## Calculated mean nearest-neighbour distances of crystals of three elements

Below are 9 crystals of three elements. Their mean nearest-neighbour distances come from PBEsol calculations run in VASP 6.6.1. The mean atomic mass needs no calculation of the crystal. It is fixed by the chemical formula.

| crystal | mean atomic mass (u) | mean nearest-neighbour distance (Å) |
|---|---|---|
| Be8S7O (Imm2) | 19.5 | 1.95 |
| Ni2CuSi (Heusler) | 52.3 | 2.41 |
| Ga3B2As5 (R3m) | 60.5 | 2.24 |
| GeSb2S4 (I-4m2) | 63.5 | 2.68 |
| Fe2AsBr (P-6m2) | 66.6 | 2.40 |
| CeHf3Si4 (Pm) | 98.5 | 2.60 |
| EuCd2As2 (P-3m1) | 105.3 | 2.78 |
| AuSn8Sb (C222) | 126.8 | 2.90 |
| Pt2WMo (Pm) | 167.5 | 2.73 |

Of the crystals in the table, AuSn8Sb has the largest mean nearest-neighbour distance, 2.90 Å, and Be8S7O the smallest, 1.95 Å. Sorting by mean atomic mass roughly sorts by mean nearest-neighbour distance as well, in the same direction. This does not hold for Ga3B2As5 against Ni2CuSi. With 60.5 u its mean atomic mass is higher than the 52.3 u of Ni2CuSi, but its mean nearest-neighbour distance is smaller: 2.24 Å compared with 2.41 Å.